The following table gives the surface energy and mean nearest-neighbour distance for 8 films with (001) faces that contain molybdenum. These values come from PET-OMat-S calculations carried out in UPET 0.3.1.

| crystal | crystal structure | film | surface energy (J/m²) | mean nearest-neighbour distance (Å) |
|---|---|---|---|---|
| TaW2Mo(001) | C2/c | 9.0 Å | 2.94 | 2.687 |
| Mo(001) | bcc | 9.4 Å | 3.14 | 2.638 |
| FeMoSi2(001) | P2_1 | 9.4 Å | 2.37 | 2.364 |
| W3Mo2(001) | C2/m | 14.9 Å | 3.20 | 2.684 |
| TiMo2(001) | Fmmm | 13.1 Å | 2.69 | 2.645 |
| NbWMo(001) | Cmcm | 6.8 Å | 2.80 | 2.710 |
| CaMoO4(001) | I4_1/a | 11.6 Å | 0.38 | 1.885 |
| Nb2MoSi6(001) | C222 | 19.6 Å | 1.82 | 2.559 |

The mean nearest-neighbour distance mostly increases together with the surface energy. The trend does not hold for Mo(001) and NbWMo(001). Although the surface energy of Mo(001) is higher (3.14 J/m² compared with 2.80 J/m²), its mean nearest-neighbour distance is smaller, at 2.638 Å against 2.710 Å. Values of the surface energy lie between 0.38 J/m², for CaMoO4(001), and 3.20 J/m², for W3Mo2(001).